# Point defects in crystals that contain carbon: maximum gap near the Fermi level, distance to the site's neighbours and change in volume per atom

For this table we took 6 point defects in crystals that contain carbon and ran PBEsol calculations in the unnamed plane-wave code to get their maximum gap near the Fermi level, distance to the site's neighbours and change in volume per atom.

```
crystal   crystal structure                      defect  max. gap near the Fermi level (eV)  mean distance to neighbours (Å)  change in volume (%)
InBiC3N6                R3c  Si-doped, cell of 44 atoms                                 1.2                             1.89                -4.837
HfSiC2                   Cm   N-doped, cell of 32 atoms                                 0.6                             2.02                -2.029
Sc4C3                 I-43d  Ag-doped, cell of 28 atoms                                 0.3                             2.25                -0.634
C                   diamond                     1.85% N                                 3.1                             1.59                 0.316
SiC                  P6_3mc                    12.5% Sn                                 0.4                             2.08                 6.317
Y2C3N6                 C2/m                    16.7% As                                 1.2                             1.79                25.530
```

For distance to the site's neighbours, the range ran from 1.59 Å for C with 1.85% N up to 2.25 Å for Ag-doped Sc4C3. We saw distance to the site's neighbours run against maximum gap near the Fermi level in the main, so that a larger maximum gap near the Fermi level usually went with a smaller distance to the site's neighbours.